**A table of crystals of three elements with their minimum direct gap, effective hole mass and effective electron mass**

We consider 9 crystals of three elements. Their minimum direct gap, effective hole mass and effective electron mass, given in the table, are results of r2SCAN+D3(BJ)-ATM calculations carried out in the unnamed code. Before these calculations, the structures were relaxed with a different method, r2SCAN. The mean atomic mass in the table is not a result of the calculations. It follows directly from the chemical formula.

| crystal | minimum direct gap (eV) | hole mass (mₑ) | mean atomic mass (u) | electron mass (mₑ) |
|---|---|---|---|---|
| AlGa4As5 (R3m) | 1.128 | 0.14 | 68.05 | 0.066 |
| ZrSiC2 (P3m1) | 1.221 | 1.18 | 35.83 | 0.747 |
| Zn5Cd2Se7 (R3m) | 1.321 | 0.40 | 78.89 | 0.117 |
| Zn5Cd2Te7 (R3m) | 1.353 | 0.31 | 103.21 | 0.108 |
| Al2In3P5 (R3m) | 1.683 | 0.28 | 55.33 | 0.376 |
| Ca4GeN4 (P2_1/c) | 1.840 | 1.22 | 32.11 | 0.378 |
| Zn5Cd2S7 (R3m) | 1.964 | 0.61 | 55.44 | 0.194 |
| HfTiO4 (Pmc2_1) | 3.518 | 3.74 | 48.39 | 1.623 |
| Zr4HfO10 (R-3m) | 4.238 | 0.72 | 46.89 | 0.933 |

Among these crystals, Zr4HfO10 has the largest minimum direct gap and AlGa4As5 the smallest. A general tendency may be observed here: the larger the minimum direct gap, the larger, as a rule, the effective electron mass. The tendency does not hold in every case. Compare Zn5Cd2S7 and ZrSiC2: the former has the larger minimum direct gap (1.964 eV against 1.221 eV), but its effective electron mass is smaller (0.194 mₑ against 0.747 mₑ). Consider the series Zn5Cd2S7 1.964 eV, Zn5Cd2Se7 1.321 eV, Zn5Cd2Te7 1.353 eV. Only one element is exchanged, moving down a group, yet the minimum direct gap does not change in one direction.